**Young's modulus, volume per atom and elastic constant C11 for crystals that contain nitrogen**

Calculations with PET-OMat-S+D3(BJ) in UPET 0.3.1 gave the Young's modulus, volume per atom and elastic constant C11 shown here. The table contains 14 crystals that contain nitrogen.

\begin{tabular}{lrrr}
\hline
crystal & Young's modulus (GPa) & volume per atom (Å³) & C11 (GPa) \\
\hline
MgGeN2 (R-3m) & 361 & 9.415 & 439 \\
InBN2 (P-4m2) & 278 & 10.006 & 370 \\
Si3Ge3N8 (R3) & 307 & 10.483 & 414 \\
HfGe5N8 (R-3m) & 351 & 10.648 & 438 \\
GaAlN2 (P3m1) & 292 & 10.953 & 367 \\
MgSnN2 (R-3m) & 290 & 11.197 & 375 \\
Sc2GaIn2N5 (R3m) & 251 & 11.483 & 349 \\
Sc3In2N5 (I4/mmm) & 303 & 11.853 & 376 \\
CdSiN2 (R3m) & 163 & 12.174 & 220 \\
YScIn2N4 (P4mm) & 264 & 12.827 & 308 \\
YScN2 (P4/mmm) & 328 & 12.901 & 356 \\
Ge3Sn3N8 (P-6) & 127 & 14.211 & 132 \\
Sn3N4 (P31c) & 111 & 17.029 & 163 \\
Ca3AsN (Pm-3m) & 133 & 20.820 & 157 \\
\hline
\end{tabular}

MgGeN2 has the highest Young's modulus, with 361 GPa. Sn3N4 has the lowest, with 111 GPa. In most cases, the crystal with the higher Young's modulus also has the higher elastic constant C11. Some pairs break this pattern.

Against the trend, the elastic constant C11 of YScN2 is lower than that of MgSnN2, at 356 GPa against 375 GPa. This holds although the Young's modulus of YScN2 is higher, at 328 GPa against 290 GPa. The 3 crystals that contain tin have a mean Young's modulus of 176 GPa. The other crystals have a mean of 276 GPa.